For 9 crystals of three elements, the effective electron mass, effective hole mass and volume per atom were calculated in the unnamed code with r2SCAN. The results are tabulated here. The mean atomic mass requires no calculation beyond the formula.

| crystal | electron mass (mₑ) | hole mass (mₑ) | volume per atom (Å³) | mean atomic mass (u) |
|---|---|---|---|---|
| CdPbTe2 (Pmc2_1) | 0.444 | 0.5 | 40.2 | 143.7 |
| Tl2PbO3 (Cmcm) | 0.155 | 0.3 | 19.5 | 110.7 |
| LaScSe3 (Pnma) | 0.868 | 0.4 | 26.0 | 84.2 |
| La2PbO4 (Cmcm) | 0.647 | 1.1 | 17.9 | 78.4 |
| CdBi2O6 (Pmn2_1) | 0.379 | 2.5 | 14.2 | 69.6 |
| LiSbS3 (R3c) | 0.630 | 0.8 | 20.2 | 45.0 |
| AlGa7N8 (Cm) | 0.202 | 0.5 | 11.3 | 39.2 |
| ZnMoO4 (I4_1/a) | 1.074 | 3.0 | 11.2 | 37.6 |
| Sr3P2O8 (R-3m) | 0.453 | 2.1 | 12.8 | 34.8 |

Range of the effective hole mass: from 0.3 mₑ for Tl2PbO3 to 3.0 mₑ for ZnMoO4. In most cases, the effective hole mass is smaller where the mean atomic mass is higher. Compare La2PbO4 and AlGa7N8: mean atomic mass 78.4 u against 39.2 u, effective hole mass 1.1 mₑ against 0.5 mₑ. Despite the higher mean atomic mass, La2PbO4 has the larger effective hole mass. Of the listed crystals, 5 contain oxygen. Their mean effective hole mass is 1.8 mₑ, against 0.6 mₑ for the remainder.